The minimum direct gap, lattice parameter a and density tabulated here were calculated for 9 crystals of space group P3m1 that contain selenium. The calculations used rev-vdW-DF2 and were run in VASP.

```
crystal     minimum direct gap (eV)   a (Å)  density (g/cm³)
WMo2Se6                       1.304  3.3072              7.6
W4TeSe5S2                     0.484  3.2945              8.9
Ge2SnTe2Se                    0.488  4.2235              6.0
Zn2GeSe3                      1.212  4.0269              4.7
W3MoSe6S2                     0.624  3.2682              8.2
ScInSe3                       0.847  4.0036              4.9
Mo4Se7S                       0.954  3.2850              6.7
PtSn3SeS7                     1.070  3.6725              5.3
WTeSe                         0.394  3.3958              9.4
```

Of the crystals listed, Ge2SnTe2Se has the largest lattice parameter a, at 4.2235 Å, and W3MoSe6S2 the smallest lattice parameter a, at 3.2682 Å. There is a general tendency for the lattice parameter a to be smaller where the density is higher, although the pattern is not strict. An exception is WTeSe compared with Mo4Se7S: although the density of WTeSe is higher (9.4 g/cm³ against 6.7 g/cm³), its lattice parameter a is larger (3.3958 Å against 3.2850 Å). Averaged over the 4 crystals that contain tungsten, the lattice parameter a is 3.3164 Å. For the remaining crystals the average is 3.8423 Å.